This memo covers 6 crystals of space group P-3m1. For each, maximum atomic spin moment and density were calculated with LDA, using VASP. Some of these crystals exist only on paper. Calculations like these do not show which ones can be made.

| crystal | max. spin moment of an atom (μB) | density (g/cm³) |
|---|---|---|
| TiNbCrN3 | 1.926 | 7.0 |
| Ti2NbVCr2N6 | 1.830 | 6.6 |
| LiTiTe2 | 0.000 | 6.0 |
| Fe2Si | 2.359 | 7.6 |
| Mn2ZnTe3 | 3.421 | 7.4 |
| ZnCu2SnO4 | 0.146 | 6.2 |

Fe2Si has the highest density in the table, at 7.6 g/cm³. LiTiTe2 has the lowest, at 6.0 g/cm³. The trend is positive. Crystals whose density is higher usually show a larger maximum atomic spin moment. Fe2Si and Mn2ZnTe3 do not fit. With 7.6 g/cm³ against 7.4 g/cm³, Fe2Si has the higher density. Its maximum atomic spin moment, 2.359 μB, is nonetheless smaller than that of Mn2ZnTe3, 3.421 μB. Grouped by whether they contain titanium: mean density is 6.5 g/cm³ for the 3 that do and 7.1 g/cm³ for those that do not.